Using GPAW with PBE, the lattice parameter a and density were calculated for 9 crystals of the Cu3Au type that contain rhodium, and the results are gathered in the table. Only the mean atomic mass is not computed here. It is fixed by the formula of each crystal.

| crystal | a (Å) | mean atomic mass (u) | density (g/cm³) |
|---|---|---|---|
| Co3Rh | 3.63 | 69.9 | 9.7 |
| Cu3Rh | 3.70 | 73.4 | 9.6 |
| CoRh3 | 3.79 | 91.9 | 11.2 |
| CrRh3 | 3.80 | 90.2 | 10.9 |
| CuRh3 | 3.81 | 93.1 | 11.2 |
| Al3Rh | 3.88 | 46.0 | 5.2 |
| NbRh3 | 3.90 | 100.4 | 11.3 |
| AgRh3 | 3.91 | 104.2 | 11.5 |
| HfRh3 | 3.95 | 121.8 | 13.1 |

Broadly, crystals with a larger lattice parameter a also tend to have a higher mean atomic mass. Still, there are departures from the trend, such as Al3Rh and CoRh3. Here Al3Rh has the larger lattice parameter a, at 3.88 Å against 3.79 Å, while its mean atomic mass is lower, at 46.0 u against 91.9 u. The lattice parameter a spans from 3.63 Å for Co3Rh up to 3.95 Å for HfRh3.